The table below lists the transverse speed of sound and Young's modulus of 11 crystals that contain tungsten, all of which I calculated with vdW-DF-C09 in SIESTA.

```
crystal  structure  transverse speed of sound (km/s)  Young's modulus (GPa)
WMo      CsCl type                              3.13                 377.99
RuW        WC type                              2.85                 347.07
WO3      ReO3 type                              4.32                 331.18
RhW        WC type                              2.67                 309.87
WO3         P6/mmm                              4.26                 287.19
WO3         P4/nmm                              3.81                 254.29
WSO2        P4/mmm                              3.86                 231.76
WO3           Cmcm                              3.15                 181.01
WS2O        P4/mmm                              3.46                 165.04
W2S5O       I4/mmm                              2.97                 116.50
WS3      ReO3 type                              3.08                 115.47
```

At the top of the range for Young's modulus is WMo with 377.99 GPa, and at the bottom is WS3 with 115.47 GPa. As far as this table shows, the Young's modulus does not follow the transverse speed of sound in any obvious way.